# Data on crystals that contain sodium: band gap and volume per atom

This table collects calculated band gap and volume per atom for 8 crystals that contain sodium, obtained with PBEsol as implemented in the unnamed plane-wave code.

| crystal | structure | band gap (eV) | volume per atom (Å³) |
|---|---|---|---|
| Na9Si4 | P6_3/mmc | 0.00 | 23.50 |
| KNaCr2F8 | Immm | 1.23 | 14.40 |
| NaMnPO4 | Pnma | 1.94 | 11.78 |
| Na2NiO2 | Immm | 0.58 | 12.14 |
| ThNa | Cmmm | 0.00 | 31.98 |
| NaLiCu2Se2 | Immm | 0.79 | 24.97 |
| Na9Pb4 | Cmcm | 0.00 | 29.07 |
| NaLuRhSb | P-42m | 0.00 | 20.20 |

The volume per atom ranges from 11.78 Å³ for NaMnPO4 to 31.98 Å³ for ThNa. In general, a larger volume per atom goes with a smaller band gap in this table, though not in every case. One case against the tendency: NaLiCu2Se2, with a larger volume per atom than NaLuRhSb (24.97 Å³ against 20.20 Å³), has a band gap of 0.79 eV, which is larger than the 0.00 eV of NaLuRhSb.

As is usual for PBEsol, the band gaps here are likely smaller than measured.